The minimum direct gaps of 19 crystals of four elements were calculated with BLYP by means of VASP 6.6.1. The values are reported in the table below. The crystal structures had been relaxed beforehand with PBEsol. The column of mean atomic masses is derived from the formulae and does not depend on the calculations.

\begin{tabular}{lrrr}
\hline
crystal & structure & mean atomic mass (u) & minimum direct gap (eV) \\
\hline
LuScZr2O7 & Imma & 46.8 & 2.203 \\
SrTiGaIr & F-43m & 99.4 & 0.776 \\
Sr2TiGeO6 & P-3m1 & 39.2 & 2.439 \\
K2AlTlBr6 & Fm-3m & 78.9 & 3.137 \\
Ba2ZrPbO6 & P4/mmm & 66.9 & 1.900 \\
ZrHfTi2O8 & Pmm2 & 41.1 & 2.416 \\
ZrSnPb2O6 & Pmm2 & 72.0 & 2.917 \\
ScZn2Al3O8 & R-3m & 27.5 & 3.870 \\
Ba2ZrSnO6 & P4/mmm & 58.1 & 3.742 \\
BaSrTi2O6 & Fm-3m & 41.7 & 1.820 \\
NaLiAl2Se4 & C222\_1 & 50.0 & 2.686 \\
Zn2Al3InO8 & R-3m & 32.5 & 3.166 \\
Ba8Bi4H2O & I4/mmm & 130.2 & 0.540 \\
Ba2ZrTiO6 & P4mm & 51.0 & 2.529 \\
YTaPb2F12 & C222 & 57.0 & 4.375 \\
KYNiO3 & Imm2 & 39.1 & 0.429 \\
ZrHfGe2O8 & Pmm2 & 45.2 & 1.203 \\
LuZr2AlO7 & Imma & 45.1 & 1.254 \\
NaAuRe2O8 & I-4 & 60.0 & 1.256 \\
\hline
\end{tabular}

No clear relation between the minimum direct gap and the mean atomic mass can be discerned in this table.